# Exercise: comparing electron affinity and surface energy across films that contain sulfur

In this exercise we look at 18 films that contain sulfur. For each one, the electron affinity and surface energy were calculated with PBEsol, using Quantum ESPRESSO 7.5.

| crystal | crystal structure | film | electron affinity (eV) | surface energy (J/m²) |
|---|---|---|---|---|
| CdHgTeS(11-20) | R3m | 6.5 Å | 4.4 | 0.22 |
| CrAgS2(11-20) | R3m | 6.9 Å | 4.8 | 0.74 |
| Zn3SeS2(11-20) | P3m1 | 3.9 Å | 3.3 | 0.38 |
| CdHgS2(11-20) | P3m1 | 4.1 Å | 4.0 | 0.26 |
| MgZn3HgS5(11-20) | R3m | 3.9 Å | 3.6 | 0.35 |
| Cs2S3(100) | Cmc2_1 | 15.1 Å | 2.9 | 0.18 |
| BaS2(010) | C2/c | 9.4 Å | 2.7 | 0.59 |
| BaPbS2(11-20) | R-3m | 6.5 Å | 3.0 | 0.69 |
| BaSn2PbS4(010) | C2/m | 6.3 Å | 3.3 | 0.53 |
| GaCuSeS(010) | Cc | 3.8 Å | 3.6 | 0.39 |
| In2SeS(100) | Pmn2_1 | 6.1 Å | 4.7 | 0.60 |
| Pb6SeS5(10-10) | P-3m1 | 7.3 Å | 4.2 | 0.43 |
| CdS2(001) | Pa-3 | 9.4 Å | 4.0 | 0.33 |
| PbS(001) | rock salt | 5.9 Å | 2.9 | 0.18 |
| Hg5SeS4(100) | I-4m2 | 6.3 Å | 4.7 | 0.26 |
| Zn5Se4S(100) | I-4m2 | 4.0 Å | 3.3 | 0.35 |
| CaCdS2O8(010) | Amm2 | 6.9 Å | 3.7 | 0.22 |
| ZnCd2SeS2(010) | Imm2 | 6.1 Å | 3.9 | 0.47 |

In this set of crystals, knowing the surface energy tells us little about the electron affinity. Compare BaS2(010) and In2SeS(100). Their surface energy is nearly the same (0.59 J/m² and 0.60 J/m²), but their electron affinity differs clearly: 2.7 eV against 4.7 eV. Splitting the table helps here. The 3 crystals that contain barium average 0.60 J/m² in surface energy, while the rest average 0.36 J/m².